Collected here are 8 crystals of space group Pnma together with their mean nearest-neighbour distance and minimum direct gap, as calculated in the unnamed code with PBEsol.

```
crystal,mean nearest-neighbour distance (Å),minimum direct gap (eV)
SrHfO3,2.1623,4.16
Sn2S3,2.5616,0.49
In2O3,2.1320,0.38
ThS2,2.8241,0.74
SrZnO2,2.1022,2.21
ThO2,2.3254,3.42
ThSe2,2.9505,0.39
Cu2HIO,1.7256,0.55
```

At 2.9505 Å, the mean nearest-neighbour distance of ThSe2 is the largest in the table. At the other end stands Cu2HIO, whose mean nearest-neighbour distance of 1.7256 Å is the smallest. Knowing the minimum direct gap of one of these crystals tells us little about its mean nearest-neighbour distance. The series ThO2 2.3254 Å, ThS2 2.8241 Å, ThSe2 2.9505 Å changes only one element, each time for the next one down the group, and the mean nearest-neighbour distance grows with every step.